Crystals that contain selenium compared by minimum direct gaps

We calculated the minimum direct gaps of 11 crystals that contain selenium with r2SCAN, running the calculations in VASP 6.6.1. The table gathers the results. The geometry of each crystal comes from an earlier relaxation with PBE+D3(BJ), a separate method. Note the difference in origin: the mean atomic mass follows from the formula, not from the calculations.

```
crystal     structure  minimum direct gap (eV)  mean atomic mass (u)
TiSn4Se2S8       P3m1                      0.4                    62
HfPtSe4          P2/m                      0.7                   115
W2Te3Se          P3m1                      1.0                   138
GaSe         P6_3/mmc                      1.3                    74
BiSbSe3        P2_1/m                      0.2                   114
Ga2TeSe         P-6m2                      0.5                    87
W2TeSe3          P3m1                      1.3                   122
WSe3           P4/ncc                      0.5                   105
Se5O               C2                      1.3                    68
W3MoSe8          Pmm2                      1.2                   107
WMoSe2S2         P3m1                      1.6                    84
```

Start by finding the ends of the range. WMoSe2S2 has the largest minimum direct gap in the table, 1.6 eV, and BiSbSe3 has the smallest minimum direct gap, 0.2 eV. For mean atomic mass and minimum direct gap, this table shows no clear relation.